**Computed formation energies for crystals that contain titanium**

Listed below are the formation energies of 10 crystals that contain titanium, as calculated with r2SCAN in GPAW 26.7.0. Of the listed quantities, only the mean atomic mass is not a calculated result, since the formula fixes it.

| crystal | mean atomic mass (u) | formation energy (eV/atom) |
|---|---|---|
| Ti8N5 (P-4m2) | 34.8 | −1.566 |
| TiV3S8 (Immm) | 38.1 | −1.015 |
| TiNbSi4 (Amm2) | 42.2 | −0.472 |
| TiNbAlC (P-3m1) | 44.9 | −0.740 |
| HfTi2Mo3N6 (P3m1) | 53.8 | −1.025 |
| TiGaNi (P-62m) | 58.8 | −0.589 |
| Ti3Ag (Pm-3n) | 62.9 | 0.014 |
| TiGe2 (I4/mmm) | 64.4 | −0.217 |
| CsKTiAg2Te4 (Pma2) | 105.1 | −0.853 |
| TiV3W8 (P-4m2) | 139.3 | 0.309 |

Crystals with a higher formation energy mostly have a higher mean atomic mass as well, though the rule does not hold for every pair. One exception is TiNbSi4: its formation energy is higher than that of CsKTiAg2Te4 (−0.472 eV/atom against −0.853 eV/atom), yet its mean atomic mass is lower, at 42.2 u against 105.1 u. The highest formation energy in the table belongs to TiV3W8, at 0.309 eV/atom, and the lowest to Ti8N5, at −1.566 eV/atom.